The table lists the distance to the site's neighbours and change in volume per atom of 12 point defects in crystals that contain titanium, calculated with MACE-MPA-0 in MACE 0.3.16.

<table>
<tr><th>crystal</th><th>crystal structure</th><th>defect</th><th>mean distance to neighbours (Å)</th><th>change in volume (%)</th></tr>
<tr><td>HfTi3N2</td><td>Amm2</td><td>C-doped, cell of 24 atoms</td><td>2.14</td><td>0.7</td></tr>
<tr><td>Ti2CuAu</td><td>P4mm</td><td>25% Zr</td><td>2.98</td><td>5.0</td></tr>
<tr><td>Ti8CN3</td><td>P-4m2</td><td>S-doped, cell of 24 atoms</td><td>2.28</td><td>3.8</td></tr>
<tr><td>Ti2ReB2</td><td>P4/mbm</td><td>Pb-doped, cell of 30 atoms</td><td>2.72</td><td>2.5</td></tr>
<tr><td>Zr2HfTiO8</td><td>Pm</td><td>Cl-doped, cell of 24 atoms</td><td>2.57</td><td>-1.6</td></tr>
<tr><td>Ti2GaAs3</td><td>P-6m2</td><td>Cd-doped, cell of 24 atoms</td><td>2.85</td><td>1.4</td></tr>
<tr><td>Ba2TiSnO6</td><td>Fm-3m</td><td>4.17% P</td><td>2.40</td><td>6.9</td></tr>
<tr><td>Ti6SeS5</td><td>P-6m2</td><td>5% Te</td><td>2.70</td><td>1.9</td></tr>
<tr><td>Gd4TiSe4O4</td><td>C2/m</td><td>25% Cl</td><td>3.11</td><td>0.6</td></tr>
<tr><td>Ti2CuS4</td><td>spinel</td><td>Sn-doped, cell of 28 atoms</td><td>2.60</td><td>1.9</td></tr>
<tr><td>Ba2ZrTiO6</td><td>Fm-3m</td><td>Ta-doped, cell of 40 atoms</td><td>2.04</td><td>-0.8</td></tr>
<tr><td>Ba2TiNbO6</td><td>P4/mmm</td><td>25% La</td><td>2.86</td><td>-1.1</td></tr>
</table>

In this set of crystals, distance to the site's neighbours and change in volume per atom appear to be unrelated. The distance to the site's neighbours hardly differs between Cl-doped Zr2HfTiO8 and Sn-doped Ti2CuS4, 2.57 Å against 2.60 Å, whereas the change in volume per atom differs clearly, -1.6 % against 1.9 %. The change in volume per atom is largest for Ba2TiSnO6 with 4.17% P (6.9 %) and smallest for Cl-doped Zr2HfTiO8 (-1.6 %).